# Outward shift of the neighbours, defect formation energy and maximum shift of a host atom of molybdenum vacancies in crystals that contain nitrogen

The table we put together listed the outward shift of the neighbours, defect formation energy and maximum shift of a host atom of 10 molybdenum vacancies in crystals that contain nitrogen, all calculated with PET-OMAD-S in UPET.

```
crystal    crystal structure                                      defect  mean outward shift of neighbours (Å)  defect formation energy (eV)  max. shift of a host atom (Å)
TaMoCN                  P3m1  Mo vacancy (site 2 of 2), cell of 31 atoms                                   0.0                          3.46                           0.09
W3MoN4                  P3m1                Mo vacancy, cell of 31 atoms                                   0.0                          2.17                           0.27
WMo7N8                    Cm  Mo vacancy (site 3 of 5), cell of 31 atoms                                   0.0                          1.33                           0.14
TaMoN2                   P-6  Mo vacancy (site 2 of 3), cell of 35 atoms                                   0.1                          0.37                           0.12
MoN                   P6_3mc  Mo vacancy (site 2 of 2), cell of 31 atoms                                   0.0                          0.28                           0.13
HfMoN2                 P-6m2                Mo vacancy, cell of 31 atoms                                   0.2                         -0.03                           0.31
WMo3N4                 P-6m2  Mo vacancy (site 2 of 2), cell of 31 atoms                                   0.0                         -0.11                           0.11
WMoN2                   P3m1  Mo vacancy (site 2 of 2), cell of 31 atoms                                   0.0                         -0.20                           0.11
TaW2Mo2N5              P-6m2                Mo vacancy, cell of 39 atoms                                   0.0                         -0.64                           0.15
W4MoN5                 P-6m2                Mo vacancy, cell of 39 atoms                                   0.0                         -1.40                           0.14
```

Between defect formation energy and maximum shift of a host atom we found no clear relation in this table. The Mo vacancy in TaMoCN stood out with the highest defect formation energy of the set, 3.46 eV, and the Mo vacancy in W4MoN5 with the lowest defect formation energy, -1.40 eV.

The defect energies were for neutral defects, with atoms exchanged with the pure elements.